For this comparison I took 7 crystals that contain chromium and calculated their degree of spin polarisation near the Fermi level and maximum atomic spin moment with PBE, using VASP. The geometries were relaxed beforehand, using PBEsol. The mean atomic mass is not a result of the calculations. I read it off the formula.

\begin{tabular}{lrrrr}
\hline
crystal & structure & degree of spin polarisation (\%) & mean atomic mass (u) & max. spin moment of an atom (μB) \\
\hline
Mn3CrTe4 & P-3m1 & 15 & 90.9 & 3.5 \\
LaCrGe2 & Cmcm & 14 & 84.0 & 3.1 \\
CrO2 & P4\_2/mnm & 100 & 28.0 & 2.1 \\
La2CrNiO6 & R-3 & 100 & 48.5 & 2.1 \\
CrGa4 & Immm & 32 & 66.2 & 2.0 \\
CrRu3Si4 & R3 & 21 & 58.4 & 1.4 \\
Cr3Mo3Pb2 & R32 & 25 & 107.3 & 1.1 \\
\hline
\end{tabular}

As a rule of thumb, the mean atomic mass and the degree of spin polarisation near the Fermi level pull in opposite directions here: where the mean atomic mass is higher, the degree of spin polarisation near the Fermi level tends to be lower. The rule does not hold for Cr3Mo3Pb2 compared with LaCrGe2. Its mean atomic mass is higher (107.3 u versus 84.0 u), but its degree of spin polarisation near the Fermi level is higher (25 % versus 14 %).